## Drude plasma energy, Fermi velocity, density of states near the Fermi level and product of resistivity and mean free path for a set of crystals with the bcc structure

For 7 crystals with the bcc structure, we collect here the Drude plasma energy, Fermi velocity, density of states near the Fermi level and product of resistivity and mean free path as obtained from PW91 calculations carried out in FLEUR MaX-R8.1. The structures used here had previously been relaxed with PBEsol.

| crystal | Drude plasma energy (eV) | mean Fermi velocity (×10⁵ m/s) | DOS within 0.2 eV of the Fermi level (states/eV per atom) | resistivity × mean free path (×10⁻¹⁶ Ω m²) |
|---|---|---|---|---|
| W | 7.9 | 8.229 | 0.460 | 7.8 |
| Li | 6.7 | 8.400 | 0.479 | 9.4 |
| Mo | 8.9 | 7.963 | 0.630 | 5.8 |
| K | 4.2 | 8.356 | 0.736 | 21.8 |
| Sr | 2.6 | 2.883 | 1.128 | 30.4 |
| Ta | 9.1 | 6.129 | 1.315 | 4.1 |
| Nb | 9.4 | 5.663 | 1.504 | 3.8 |

Among these crystals, Nb has the highest Drude plasma energy, at 9.4 eV, while Sr has the lowest, at 2.6 eV. Arranged by increasing product of resistivity and mean free path, the crystals stand in order of decreasing Drude plasma energy, with no exceptions.